For 14 crystals of space group P4/nmm that contain nitrogen, we calculated the formation energy, density and mean nearest-neighbour distance with SevenNet-l3i5, using SevenNet. The results are collected in the table below. We include the mean atomic mass for reference. It is obtained from the formula, not computed.

| crystal | formation energy (eV/atom) | mean atomic mass (u) | density (g/cm³) | mean nearest-neighbour distance (Å) |
|---|---|---|---|---|
| CaGaN | -0.7456 | 41.3 | 4.2 | 2.04 |
| NbCr2WN2 | -0.4188 | 68.1 | 10.2 | 2.07 |
| La2BiN | -1.2926 | 125.2 | 7.5 | 2.63 |
| ZrTiN | -1.1983 | 51.0 | 5.9 | 2.15 |
| Lu2BiN | -1.3013 | 143.2 | 10.9 | 2.45 |
| In2BiN | 0.3060 | 113.2 | 8.3 | 2.55 |
| ZrHfN2 | -1.7572 | 74.4 | 10.3 | 2.24 |
| ZrWN | -0.2004 | 96.4 | 11.1 | 2.29 |
| ZrRuN | 0.0336 | 68.8 | 7.9 | 2.04 |
| Gd2BiN | -1.2525 | 134.4 | 9.3 | 2.52 |
| LaNiBN | -0.9961 | 55.6 | 7.1 | 1.89 |
| MgZnCd4N4 | 0.3985 | 59.5 | 6.4 | 2.11 |
| TaMoN | -0.8082 | 97.0 | 12.8 | 2.20 |
| MgGaN | -0.4294 | 36.0 | 4.5 | 2.04 |

Of all the entries, La2BiN reaches the largest mean nearest-neighbour distance (2.63 Å), while LaNiBN has the smallest mean nearest-neighbour distance (1.89 Å). Broadly, where the mean atomic mass is higher, the mean nearest-neighbour distance is larger too. One exception is given by ZrRuN and ZrTiN: the mean atomic mass is higher for ZrRuN (68.8 u) than for ZrTiN (51.0 u), while the mean nearest-neighbour distance is smaller for ZrRuN (2.04 Å) than for ZrTiN (2.15 Å).